### Properties of point defects in crystals that contain carbon: distance to the site's neighbours and change in volume per atom

The table below lists the distance to the site's neighbours and change in volume per atom of 9 point defects in crystals that contain carbon, calculated with MACE-MPA-0 in MACE.

```
crystal     crystal structure                      defect  mean distance to neighbours (Å)  change in volume (%)
CdCO3                    R-3c                     12.5% B                           1.3826                 0.307
In2CO                     R3m   N-doped, cell of 28 atoms                           2.1912                -0.475
Nb2CO                   P-62m                    5.56% Hf                           2.2056                 0.605
Nb4InC3              P6_3/mmc                    4.17% Zr                           2.3014                 0.512
Zr4Al2CN                P-3m1   B-doped, cell of 32 atoms                           2.3356                 0.783
HfTa2C3                  P2/m                    8.33% Si                           2.4324                 3.600
Hf5CN4                   Immm                    12.5% Cl                           2.5083                 4.579
Ge3C                     P3m1  In-doped, cell of 36 atoms                           2.5661                 1.094
Ta2Nb4C3N3               P3m1                    16.7% Si                           2.7713                 4.188
```

As a rule, though with some exceptions, the change in volume per atom is larger for crystals whose distance to the site's neighbours is larger. Against this tendency, the change in volume per atom of N-doped In2CO is smaller than that of CdCO3 with 12.5% B, -0.475 % as opposed to 0.307 %, even though N-doped In2CO has the larger distance to the site's neighbours of the two (2.1912 Å as opposed to 1.3826 Å).

Values of the change in volume per atom extend from 4.579 % in the case of Hf5CN4 with 12.5% Cl to -0.475 % in the case of N-doped In2CO. Taken as a group, the 3 crystals that contain oxygen average 0.146 % in change in volume per atom. The others average 2.459 %.